# Results for films that contain titanium: density of states near the Fermi level and work function

This table gives the density of states near the Fermi level and work function of 11 films that contain titanium as calculated with BEEF-vdW in VASP 6.6.1. The structures used here had been relaxed beforehand with a different method, r2SCAN.

| crystal | crystal structure | film | DOS within 0.2 eV of the Fermi level (states/eV per atom) | work function (eV) |
|---|---|---|---|---|
| TiTa4Mo5(110) | P4/mmm | 9.0 Å | 0.947 | 4.779 |
| Ti2N(110) | rutile | 13.9 Å | 0.750 | 3.706 |
| Ti2CoNi2Si4(11-20) | P3m1 | 7.7 Å | 0.625 | 4.562 |
| Ti6NO(10-11) | P-31c | 8.0 Å | 1.042 | 3.412 |
| Ti5AlSb2(101) | I4/mcm | 9.2 Å | 1.255 | 4.035 |
| TiNb2Mo3(110) | P4/mmm | 9.0 Å | 1.075 | 4.631 |
| TiTa2Si2(100) | P4/mbm | 13.2 Å | 0.623 | 4.493 |
| Ti3Sn(10-10) | P6_3/mmc | 10.1 Å | 1.509 | 4.430 |
| Ti3In3Ir2(10-10) | P-62m | 19.0 Å | 0.584 | 4.291 |
| TiMoC2(10-10) | R-3m | 5.3 Å | 0.572 | 4.392 |
| TiTaCN(11-20) | R3m | 6.1 Å | 0.465 | 4.048 |

No crystal here exceeds TiTa4Mo5(110) in work function, which reaches 4.779 eV, and none falls below Ti6NO(10-11), which comes to 3.412 eV. Between the work function and the density of states near the Fermi level, no consistent trend can be seen here. The 3 crystals that contain nitrogen have a mean work function of 3.722 eV, the others one of 4.452 eV.